## Crystals that contain cobalt, calculated mean nearest-neighbour distances

The table lists the mean nearest-neighbour distances of 14 crystals that contain cobalt, calculated with EAM in LAMMPS 22 Jul 2025. Mean atomic mass is derived from composition and is not a calculated result.

```json
[
  {"crystal": "Ta8CoNi3", "structure": "P422", "mean atomic mass (u)": 140.22, "mean nearest-neighbour distance (Å)": 2.5669},
  {"crystal": "Co2AgAu", "structure": "P-6m2", "mean atomic mass (u)": 105.68, "mean nearest-neighbour distance (Å)": 2.6805},
  {"crystal": "FeCoAuPd", "structure": "Pmmm", "mean atomic mass (u)": 104.54, "mean nearest-neighbour distance (Å)": 2.6619},
  {"crystal": "TaCo2", "structure": "P6_3/mmc", "mean atomic mass (u)": 99.61, "mean nearest-neighbour distance (Å)": 2.5072},
  {"crystal": "Fe2Co2Ni2PdPt", "structure": "Pmmm", "mean atomic mass (u)": 81.06, "mean nearest-neighbour distance (Å)": 2.5554},
  {"crystal": "CoCu2Ag2", "structure": "R3m", "mean atomic mass (u)": 80.35, "mean nearest-neighbour distance (Å)": 2.6429},
  {"crystal": "CoNi4Cu2Pt", "structure": "P3m1", "mean atomic mass (u)": 76.98, "mean nearest-neighbour distance (Å)": 2.5031},
  {"crystal": "Co9Pd5", "structure": "P3m1", "mean atomic mass (u)": 75.89, "mean nearest-neighbour distance (Å)": 2.5467},
  {"crystal": "Fe4CoNi2Pt", "structure": "P4/mmm", "mean atomic mass (u)": 74.35, "mean nearest-neighbour distance (Å)": 2.5132},
  {"crystal": "Fe4CoNi2Pd", "structure": "Amm2", "mean atomic mass (u)": 63.26, "mean nearest-neighbour distance (Å)": 2.5301},
  {"crystal": "Co2NiCu", "structure": "Pmm2", "mean atomic mass (u)": 60.03, "mean nearest-neighbour distance (Å)": 2.5007},
  {"crystal": "FeCo3", "structure": "P-6m2", "mean atomic mass (u)": 58.16, "mean nearest-neighbour distance (Å)": 2.5061},
  {"crystal": "FeCo2Ni", "structure": "R3m", "mean atomic mass (u)": 58.10, "mean nearest-neighbour distance (Å)": 2.5078},
  {"crystal": "Al4Co3Ni", "structure": "Im-3m", "mean atomic mass (u)": 42.93, "mean nearest-neighbour distance (Å)": 2.4508}
]
```

As a rule, the mean nearest-neighbour distance is larger where the mean atomic mass is higher. TaCo2 and Co9Pd5 run against the tendency. TaCo2 has the higher mean atomic mass, 99.61 u against 75.89 u, yet the smaller mean nearest-neighbour distance, 2.5072 Å against 2.5467 Å.